For 10 crystals of space group P2_13, the density and lattice parameter a were calculated with PET-OMat-S+D3(BJ), using UPET, and the results are collected in the following table. The mean atomic mass is listed for reference. It was not computed. It is fixed by the formula.

| crystal | density (g/cm³) | mean atomic mass (u) | a (Å) |
|---|---|---|---|
| FeSi | 6.5 | 42.0 | 4.40 |
| CoSi | 6.9 | 43.5 | 4.38 |
| ZrSO | 5.0 | 46.4 | 5.70 |
| CoAsS | 6.6 | 55.3 | 5.51 |
| SnSO | 5.8 | 55.6 | 5.75 |
| RuSi | 8.4 | 64.6 | 4.68 |
| CoGe | 9.1 | 65.8 | 4.58 |
| CoSbS | 7.4 | 70.9 | 5.77 |
| HfSO | 8.3 | 75.5 | 5.65 |
| OsSi | 13.6 | 109.2 | 4.74 |

A rough rule holds in this set. A higher mean atomic mass tends to come with a higher density. Treat it as a tendency only. The trend does not hold for every pair. Compare SnSO with CoSi. The mean atomic mass of SnSO is 55.6 u, that of CoSi is 43.5 u. But the density of SnSO is lower, at 5.8 g/cm³ against 6.9 g/cm³.

Why is SnSO the less dense one? Its atoms are heavier, so mass does not explain it. The volume does. Each atom of SnSO occupies 15.834 Å³, against 10.495 Å³ in CoSi. Start with the extremes. OsSi has the highest density in the table, at 13.6 g/cm³. ZrSO has the lowest, at 5.0 g/cm³.